We consider 16 single layers. For each of them, ionisation energy, mean nearest-neighbour distance and effective hole mass were calculated with PBE+D3(BJ), using the unnamed code.

```
crystal      ionisation energy (eV)  mean nearest-neighbour distance (Å)  hole mass (mₑ)
CaBiS2F                         4.9                               2.5048            0.09
Zr3HfSe8                        5.5                               2.6815            0.17
WMoSe4                          5.2                               2.5322            0.55
ZnCd3Se4                        6.1                               2.6307            0.68
BiSbS2I2                        5.6                               2.7568            0.95
MoSe2                           5.3                               2.5292            0.66
NbReMoS6                        5.7                               2.4015            2.88
WSeS                            5.3                               2.4549            0.47
Sb2Te3                          4.9                               3.0225            0.22
ZnGa2S4                         5.3                               2.2841            0.59
V2O5                            8.8                               1.6975            3.88
GaTeCl                          6.5                               2.3465            0.32
PbI2                            6.3                               3.2454            1.14
BiSbTe3                         5.1                               3.0509            0.37
NaLiNb2Br12                     6.7                               2.5518            1.44
PtSnSe2S2                       5.4                               2.4782            0.38
```

The largest effective hole mass in the table belongs to V2O5, at 3.88 mₑ. The smallest belongs to CaBiS2F, at 0.09 mₑ. A tendency appears when we sort by the ionisation energy. As the ionisation energy becomes higher, the effective hole mass mostly becomes larger. An exception to the trend: GaTeCl has a higher ionisation energy than MoSe2 (6.5 eV against 5.3 eV), but a smaller effective hole mass (0.32 mₑ against 0.66 mₑ). The ionisation energy hardly separates BiSbS2I2 from NbReMoS6: 5.6 eV against 5.7 eV. The effective hole mass separates them clearly: 0.95 mₑ against 2.88 mₑ.